The values in the following table are the Young's modulus and elastic constant C44 of 13 crystals that contain iron. I obtained them from PET-OMat-S calculations carried out in UPET.

| crystal | structure | Young's modulus (GPa) | C44 (GPa) |
|---|---|---|---|
| Fe5CoSe6 | P-3m1 | 51.32 | 18.3 |
| MnFePd6 | Fm-3m | 160.86 | 90.7 |
| ScTaFe3Pt3 | P-4m2 | 164.11 | 88.9 |
| ScFeBi2O6 | R3 | 125.58 | 45.0 |
| Fe3RuC4 | R3 | 291.64 | 100.6 |
| FeRu | CsCl type | 234.99 | 145.1 |
| CeFeRuP2 | I-4m2 | 205.06 | 94.2 |
| FeCoPt | I4mm | 111.26 | 82.2 |
| FeNi3PtIr3 | P-4m2 | 280.14 | 139.0 |
| FeNi2SbO6 | R3 | 202.62 | 75.3 |
| AlFeCu3Pd3 | P-4m2 | 142.88 | 71.5 |
| FeCo2Ni | P3m1 | 182.86 | 54.7 |
| FeAgC2O6 | R-3 | 82.35 | 17.4 |

Of the crystals listed, Fe3RuC4 has the highest Young's modulus, 291.64 GPa, and Fe5CoSe6 the lowest, 51.32 GPa. Where one crystal has a higher elastic constant C44 than another, its Young's modulus is usually higher too. Compare MnFePd6 and FeNi2SbO6. Although the elastic constant C44 of MnFePd6 (90.7 GPa) is higher than that of FeNi2SbO6 (75.3 GPa), the Young's modulus of MnFePd6 (160.86 GPa) is lower than that of FeNi2SbO6 (202.62 GPa). Among the crystals that contain ruthenium, 3 in all, the Young's modulus averages 243.90 GPa. The remaining crystals average 150.40 GPa.

Not all of these crystals need be possible to make, and calculations of this kind cannot settle the question. Some exist only on paper.